This table covers 13 crystals of three elements. For each of them it gives the maximum zone-centre phonon frequency without LO shift and Young's modulus. The values come from PBEsol calculations run in VASP.

| crystal | max. phonon at Γ, no LO shift (cm⁻¹) | Young's modulus (GPa) |
|---|---|---|
| LiSe3I (P6_3) | 455.9 | 8 |
| K4BeSb2 (R-3m) | 712.1 | 15 |
| AgAuI2 (R3m) | 124.8 | 19 |
| Cs3As2Cl9 (P-3m1) | 318.4 | 20 |
| CsGeCl3 (R3m) | 170.9 | 25 |
| LiInSe2 (P-4m2) | 357.0 | 36 |
| Sr2MgS3 (P-3m1) | 311.4 | 85 |
| NiCu2Pt (I4/mmm) | 252.9 | 167 |
| Sc5AlN6 (P-6m2) | 768.7 | 192 |
| Ti2PdSi2 (P4/mbm) | 478.5 | 258 |
| Ta4NbP5 (P-6m2) | 409.2 | 323 |
| WMoN2 (Pmm2) | 582.9 | 431 |
| MnFe2Co (P3m1) | 330.8 | 449 |

The Young's modulus and the maximum zone-centre phonon frequency without LO shift show no clear relation in this table. The highest Young's modulus in the table belongs to MnFe2Co, with 449 GPa. The lowest belongs to LiSe3I, with 8 GPa.